Here are 11 crystals of space group P3m1. For each one we give the mean nearest-neighbour distance and elastic constant C44, calculated with MACE-MPA-0 in MACE 0.3.16.

| crystal | mean nearest-neighbour distance (Å) | C44 (GPa) |
|---|---|---|
| InAlSb2 | 2.7283 | 18.31 |
| SrAl2InAs | 2.7839 | 0.40 |
| HgSiPN | 2.0051 | 22.49 |
| AlB3As2N2 | 1.7642 | 46.31 |
| Ta4GeSnC4 | 2.1379 | 25.60 |
| AlInBiP | 2.5871 | 6.65 |
| Lu2YSc3O9 | 2.1806 | 87.78 |
| BaCaAl4Si2Pb2 | 2.7085 | 12.46 |
| Ag5Pd4Sn3 | 2.8023 | 14.52 |
| Al2Cu2Ag2Au3 | 2.6563 | 7.39 |
| SnPb3C4 | 2.2621 | 35.64 |

Of all crystals here, Lu2YSc3O9 has the highest elastic constant C44: 87.78 GPa. SrAl2InAs has the lowest elastic constant C44: 0.40 GPa. Compare the elastic constant C44 with the mean nearest-neighbour distance. On the whole, a higher elastic constant C44 comes with a smaller mean nearest-neighbour distance. InAlSb2 and AlInBiP break the pattern. InAlSb2 has the higher elastic constant C44, at 18.31 GPa against 6.65 GPa. Its mean nearest-neighbour distance, 2.7283 Å, is larger than the 2.5871 Å of AlInBiP.